### Table of effective hole mass, minimum direct gap and effective electron mass for crystals that contain gallium

For 11 crystals that contain gallium, we calculated the effective hole mass, minimum direct gap and effective electron mass with WC, using SIESTA, and gathered the results in the table. These calculations start from structures that had already been relaxed with another method, PBEsol. The mean atomic mass is not a calculated result. It follows directly from each crystal's formula.

| crystal | hole mass (mₑ) | mean atomic mass (u) | minimum direct gap (eV) | electron mass (mₑ) |
|---|---|---|---|---|
| SrGa2As2 (P2_1/c) | 0.541 | 75 | 1.347 | 0.300 |
| Ga5SbAs2P2 (Imm2) | 0.102 | 68 | 0.458 | 0.048 |
| SrLaGaO4 (I4mm) | 2.181 | 51 | 3.534 | 0.699 |
| Y2GaN3 (P3m1) | 1.885 | 48 | 1.425 | 0.197 |
| Ga2CdGeN4 (I-4) | 0.302 | 48 | 0.951 | 0.127 |
| Y2GaInO6 (P-6m2) | 1.148 | 46 | 2.582 | 0.377 |
| Al4GaAs2P3 (R3m) | 0.263 | 42 | 1.744 | 0.332 |
| YScGaN3 (Imm2) | 0.504 | 41 | 1.547 | 0.345 |
| VGaC2 (P6_3mc) | 0.778 | 36 | 1.037 | 0.643 |
| ScGaN2 (R-3m) | 0.626 | 36 | 2.847 | 0.492 |
| Sc3Ga2N5 (C2/m) | 0.459 | 34 | 1.452 | 0.468 |

- No crystal in the table exceeds the effective electron mass of SrLaGaO4, at 0.699 mₑ, and none falls below that of Ga5SbAs2P2, at 0.048 mₑ.
- Here effective electron mass and minimum direct gap go hand in hand. Where the effective electron mass is larger, the minimum direct gap is usually larger too.
- Compare VGaC2 with Al4GaAs2P3. VGaC2 has a larger effective electron mass, 0.643 mₑ against 0.332 mₑ, and still its minimum direct gap, at 1.037 eV, is smaller than that of Al4GaAs2P3, at 1.744 eV.
- The 3 crystals that contain arsenic have a mean effective electron mass of 0.227 mₑ, compared with 0.418 mₑ for the rest.

Not all of these crystals are necessarily real. Calculations of this kind do not show which ones can be made, and a few exist only on paper.